## Band gaps of crystals of space group C2/m that contain germanium

Here we look at 6 crystals of space group C2/m that contain germanium. Their band gaps were calculated with LDA in CP2K and are given in the table. We took the crystal structures as relaxed beforehand with PBE. The mean atomic mass simply follows from each formula and does not come from the calculations.

| crystal | band gap (eV) | mean atomic mass (u) |
|---|---|---|
| SiGe6 | 0.00 | 66.27 |
| GeSnSb4Te8 | 0.00 | 121.37 |
| CoGe | 0.00 | 65.78 |
| Si2Ge | 0.36 | 42.93 |
| Si4Ge | 0.58 | 36.99 |
| MgGeO3 | 1.89 | 28.99 |

On the whole, the mean atomic mass goes down as the band gap goes up: where the band gap is larger, the mean atomic mass tends to be lower.

It is well known that LDA usually underestimates band gaps compared with measurement.